# Crystals of four elements compared by formation energy, density and volume per atom

None of the values in this table are measured. The formation energy, density and volume per atom of these 15 crystals of four elements come from r2SCAN calculations carried out in the unnamed code. Unlike the other columns, the mean atomic mass needs no calculation, since the formula alone fixes it.

| crystal | structure | formation energy (eV/atom) | mean atomic mass (u) | density (g/cm³) | volume per atom (Å³) |
|---|---|---|---|---|---|
| Ga3InBBi5 | R3m | 0.2231 | 138 | 7.38 | 31.1 |
| MgAlGaSe4 | I-4 | -1.0527 | 62 | 4.04 | 25.6 |
| Zn2Cd2TeS3 | R3m | -0.7352 | 72 | 4.91 | 24.5 |
| Li2TaNbSe6 | R3 | -0.9220 | 76 | 5.67 | 22.3 |
| Li2Ga2SeS3 | C2 | -1.1718 | 41 | 3.28 | 20.8 |
| CuAgAuSn | Pmmm | 0.0564 | 122 | 11.65 | 17.4 |
| Zr2Ge2SeO | P4mm | -1.2967 | 70 | 6.82 | 17.2 |
| CoPt2W2Si4 | P3m1 | 0.0175 | 103 | 10.89 | 15.7 |
| TiTaVAl5 | P4/mmm | -0.3608 | 52 | 5.56 | 15.5 |
| HfTi2MoSi4 | Pm | -0.6455 | 60 | 6.65 | 15.1 |
| TaWSi2Ge2 | P4mm | -0.1532 | 94 | 10.64 | 14.7 |
| Zr3CoNi4Si4 | Pm | -0.7283 | 57 | 6.78 | 13.9 |
| Ba2TaFeO6 | Fm-3m | -2.9207 | 61 | 7.55 | 13.4 |
| Co6PtRh4Ir | P1 | -0.0158 | 96 | 12.50 | 12.8 |
| AlCoCuRu | P4mm | -0.0872 | 63 | 8.49 | 12.3 |

The highest formation energy in the table belongs to Ga3InBBi5, at 0.2231 eV/atom, and the lowest to Ba2TaFeO6, at -2.9207 eV/atom. In most cases, going to a crystal with a higher formation energy also brings a higher mean atomic mass. A counterexample is TiTaVAl5, which has a higher formation energy than Zr2Ge2SeO (-0.3608 eV/atom against -1.2967 eV/atom) and still a mean atomic mass that is lower (52 u against 70 u). Another pair that goes against the trend is HfTi2MoSi4 and Li2TaNbSe6. The formation energy of HfTi2MoSi4 is higher, -0.6455 eV/atom versus -0.9220 eV/atom, but its mean atomic mass of 60 u is lower than the 76 u of Li2TaNbSe6.